The lattice parameter a and density shown here were obtained from r2SCAN+rVV10 calculations in VASP for 17 crystals of the CsCl type.

| crystal | a (Å) | density (g/cm³) |
|---|---|---|
| CsCl | 4.088 | 4.09 |
| CsBr | 4.268 | 4.55 |
| ScCd | 3.511 | 6.04 |
| YCd | 3.720 | 6.49 |
| LaCd | 3.912 | 6.97 |
| LaCu | 3.628 | 7.04 |
| CsAu | 4.206 | 7.36 |
| MnAg | 3.201 | 8.24 |
| HgCl | 3.578 | 8.55 |
| CdCu | 3.144 | 9.40 |
| NbAg | 3.281 | 9.44 |
| RuGe | 3.008 | 10.60 |
| ZrPt | 3.335 | 12.82 |
| TiPt | 3.156 | 12.83 |
| FePt | 3.042 | 14.80 |
| HfPt | 3.303 | 17.22 |
| TaPt | 3.224 | 18.64 |

Crystals with a higher density tended to have a smaller lattice parameter a. An exception to this was HfPt: its density (17.22 g/cm³) was higher than that of CdCu (9.40 g/cm³), but its lattice parameter a (3.303 Å) was larger than that of CdCu (3.144 Å). TaPt and RuGe likewise went against the tendency. In our results TaPt showed the higher density (18.64 g/cm³ versus 10.60 g/cm³) together with a larger lattice parameter a (3.224 Å versus 3.008 Å). The 3 crystals that contain caesium had a mean lattice parameter a of 4.187 Å, while the mean for the remaining crystals was 3.360 Å. The lattice parameter a ranged from 3.008 Å for RuGe to 4.268 Å for CsBr.